Calculations with rVV10 in Quantum ESPRESSO gave the band gap, mean nearest-neighbour distance and density of 13 crystals that contain magnesium shown in the table.

| crystal | structure | band gap (eV) | mean nearest-neighbour distance (Å) | density (g/cm³) |
|---|---|---|---|---|
| MgS | zinc blende | 3.246 | 2.4622 | 2.0 |
| MgCl2 | CdI2 type | 5.113 | 2.5230 | 2.4 |
| KMg2Ga | F-43m | 0.000 | 3.2578 | 2.5 |
| CaMgC2O6 | R-3 | 5.000 | 1.4874 | 2.8 |
| MgZnCl4 | P2/m | 3.849 | 2.5068 | 2.9 |
| Mg2Cu | antifluorite | 0.000 | 2.7188 | 3.0 |
| Mg2Ni | antifluorite | 0.000 | 2.6585 | 3.1 |
| MgSnS2 | P4/nmm | 0.556 | 2.6234 | 3.2 |
| MgSiAs2 | I-42d | 1.219 | 2.4648 | 3.4 |
| MgO | rock salt | 4.459 | 2.1263 | 3.5 |
| Mg2Pd | antifluorite | 0.000 | 2.7371 | 4.1 |
| LaMg | CsCl type | 0.000 | 3.4292 | 4.4 |
| MgCdO2 | P4/mmm | 0.270 | 2.2958 | 5.8 |

Among the crystals listed, mean nearest-neighbour distance is largest for LaMg and smallest for CaMgC2O6, with 3.4292 Å and 1.4874 Å respectively. Crystals with a larger band gap tend to have a smaller mean nearest-neighbour distance. MgCl2 departs from the tendency relative to MgCdO2: band gap 5.113 eV against 0.270 eV, mean nearest-neighbour distance 2.5230 Å against 2.2958 Å. Its mean nearest-neighbour distance is thus larger although its band gap is larger.